The table below gives longitudinal speed of sound, elastic constant C33 and shear modulus for 14 crystals that contain tantalum, calculated with MACE-MPA-0 using MACE 0.3.16.

| crystal | structure | longitudinal speed of sound (km/s) | C33 (GPa) | shear modulus (GPa) |
|---|---|---|---|---|
| HfTaC2 | P4/mmm | 6.862 | 679.2 | 231 |
| TaV4C5 | I4/mmm | 8.661 | 672.2 | 194 |
| TaNb4CN4 | P3m1 | 7.631 | 661.0 | 139 |
| TaNbCrC3 | P3m1 | 7.407 | 497.5 | 167 |
| TaN | NiAs type | 6.124 | 472.5 | 168 |
| Ta4CoRuMo2 | R-3m | 5.522 | 412.2 | 115 |
| TaAlW4Mo2 | P4/mmm | 5.292 | 396.0 | 94 |
| TaNbCo8Mo2 | P3m1 | 5.682 | 333.0 | 86 |
| TaAlN2 | P3m1 | 6.197 | 308.9 | 70 |
| Li2TaAsO6 | R-3 | 7.032 | 278.6 | 107 |
| Ta2NbSiC2 | P-3m1 | 5.002 | 222.7 | 64 |
| Ta3Te4 | P6_3/m | 3.271 | 125.1 | 34 |
| TaPbAsO6 | P312 | 4.519 | 106.6 | 42 |
| Li16Ta2P8O | R-3 | 5.573 | 88.5 | 31 |

Of the crystals listed, HfTaC2 has the highest elastic constant C33 (679.2 GPa) and Li16Ta2P8O the lowest (88.5 GPa). As a rule, the shear modulus is higher where the elastic constant C33 is higher. This is a tendency, not a strict law. TaNb4CN4 and TaN are an example where the tendency fails: the elastic constant C33 of TaNb4CN4 is higher (661.0 GPa against 472.5 GPa), and still its shear modulus, 139 GPa, is lower than the 168 GPa found for TaN.